Listed here are 11 crystals of space group F-43m together with their effective electron mass and minimum direct gap, as calculated in GPAW 26.7.0 at the LDA level. Before these calculations, the structures had been relaxed using PBEsol.

```
crystal	electron mass (mₑ)	minimum direct gap (eV)
CsRbNaYCl6	0.84	4.91
CaMgAl4O8	0.37	4.68
MgZnAl4O8	0.37	4.45
TiGeO4	4.27	4.29
SiGeO4	0.53	4.24
MgAl4CdO8	0.35	3.56
MgAl4PbO8	1.95	2.85
MgAl4HgO8	0.30	2.49
ZnGa4CdO8	0.21	2.00
GeSnO4	0.28	1.78
Al2AsP	0.31	1.31
```

On the whole, the minimum direct gap tends to be larger where the effective electron mass is larger. MgAl4PbO8 does not follow this pattern: its effective electron mass is larger than that of CaMgAl4O8 (1.95 mₑ against 0.37 mₑ), yet its minimum direct gap is smaller (2.85 eV against 4.68 eV). TiGeO4 and CsRbNaYCl6 also run against the trend: TiGeO4 has the larger effective electron mass (4.27 mₑ against 0.84 mₑ), yet its minimum direct gap of 4.29 eV is smaller than that of CsRbNaYCl6 (4.91 eV). In terms of effective electron mass, TiGeO4 comes top with 4.27 mₑ and ZnGa4CdO8 bottom with 0.21 mₑ. Splitting the table, the 3 crystals that contain germanium give a mean effective electron mass of 1.69 mₑ, while the others give 0.59 mₑ.